The table lists 6 crystals of the CsCl type together with their maximum zone-centre phonon frequency without LO shift and lattice parameter a, as calculated with SCAN in GPAW. Unlike the other columns, the mean atomic mass comes straight from the formula rather than from the calculations.

```
crystal  max. phonon at Γ, no LO shift (cm⁻¹)  a (Å)  mean atomic mass (u)
YAu                                       109   3.56                   143
ZrRu                                      190   3.25                    96
TaRu                                      130   3.14                   141
ZnAu                                      136   3.13                   131
NiHg                                      177   3.10                   130
GaNi                                      214   2.87                    64
```

GaNi comes out on top for maximum zone-centre phonon frequency without LO shift with 214 cm⁻¹, while YAu sits at the bottom with 109 cm⁻¹. Ranking by mean atomic mass gives the same list as ranking by maximum zone-centre phonon frequency without LO shift, only turned upside down, with no exceptions.